SIESTA was used with PBEsol to calculate band gap and effective hole mass. The calculations cover 14 crystals that contain gallium. The table below gives the results. Structure relaxation was done in a separate step with PBE.

| crystal | structure | band gap (eV) | hole mass (mₑ) |
|---|---|---|---|
| Sc3GaInN5 | R3m | 1.053 | 0.61 |
| Ga3In4BN8 | Pm | 0.354 | 0.16 |
| YSc2Al2GaN6 | C2 | 1.116 | 0.70 |
| Al3Ga3In2N8 | Pm | 1.043 | 0.56 |
| LuYGa2O6 | P4/mmm | 2.796 | 0.77 |
| Al2Ga3SbAs4 | Imm2 | 0.402 | 0.09 |
| AlGaSbP | I2_12_12_1 | 0.400 | 0.14 |
| Sc2AlGaIn2N6 | Pm | 1.480 | 0.65 |
| Ga5As4P | R3m | 0.426 | 0.07 |
| LaYGa2O6 | P4/mmm | 2.941 | 0.84 |
| YScAl2Ga4N8 | I-4m2 | 1.715 | 1.48 |
| Sc4Ga3BN8 | Pm | 1.986 | 2.55 |
| YGaO3 | R3c | 3.296 | 2.57 |
| CaYGaO4 | I4mm | 3.715 | 1.40 |

For CaYGaO4, the band gap is 3.715 eV. No other crystal in the table reaches this value. At the other end, Ga3In4BN8 has the smallest band gap, 0.354 eV. As a rule, the band gap is larger in crystals whose effective hole mass is larger. Compare Ga3In4BN8 with Ga5As4P. The effective hole mass is 0.16 mₑ for Ga3In4BN8 and 0.07 mₑ for Ga5As4P, so it is larger for Ga3In4BN8. The band gap is 0.354 eV for Ga3In4BN8 and 0.426 eV for Ga5As4P, which is smaller for Ga3In4BN8. The comparison of YScAl2Ga4N8 with LuYGa2O6 gives another exception. YScAl2Ga4N8 reaches the larger effective hole mass of the two, with 1.48 mₑ for YScAl2Ga4N8 and 0.77 mₑ for LuYGa2O6. For band gap, the value of YScAl2Ga4N8 is smaller, with 1.715 eV for YScAl2Ga4N8 and 2.796 eV for LuYGa2O6. Averaged over the 4 crystals that contain oxygen, the band gap is 3.187 eV. Averaged over the others, it is 0.998 eV.